GPAW calculations with GLLB-SC supplied the effective hole mass and minimum direct gap of the 12 crystals of space group Pm that contain sulfur tabulated below. Structural relaxation preceded these calculations and was done with rev-vdW-DF2. Being fixed by the formula, the mean atomic mass is listed for reference and was not calculated.

```
crystal     mean atomic mass (u)  hole mass (mₑ)  minimum direct gap (eV)
Ge3SnS4                    58.10           0.508                     1.95
Ge8TeSe4S3                 70.04           0.485                     1.29
Ge7SnSe6S2                 72.82           0.538                     1.47
Ge8Se7S                    72.87           0.488                     1.34
Mo4TeSe4S3                 76.96           1.149                     1.49
ZrPtSe2S2                  84.73           0.613                     0.98
Ge8Te4Se3S                 85.03           0.266                     0.73
W3MoSe3S5                  87.06           0.834                     1.77
Ge4Te3S                    88.17           0.123                     0.62
PtSnSe3S                   97.13           0.300                     0.70
Sn4TeSe2S                  99.06           0.416                     1.22
Sn2Pb2Se3S                115.10           0.401                     1.57
```

The minimum direct gap and the effective hole mass mostly rise together in this table. Against the trend, Sn2Pb2Se3S combines a larger minimum direct gap than ZrPtSe2S2 (1.57 eV versus 0.98 eV) with a smaller effective hole mass (0.401 mₑ versus 0.613 mₑ). Another exception is formed by Ge3SnS4 and Mo4TeSe4S3, since Ge3SnS4 combines the larger minimum direct gap (1.95 eV, versus 1.49 eV for Mo4TeSe4S3) with an effective hole mass that is smaller (0.508 mₑ, versus 1.149 mₑ). Similar minimum direct gap does not imply similar effective hole mass: Ge7SnSe6S2 (1.47 eV, 0.538 mₑ) and Mo4TeSe4S3 (1.49 eV, 1.149 mₑ) show this. Between Ge4Te3S, at 0.62 eV, and Ge3SnS4, at 1.95 eV, lie all other minimum direct gaps of the table.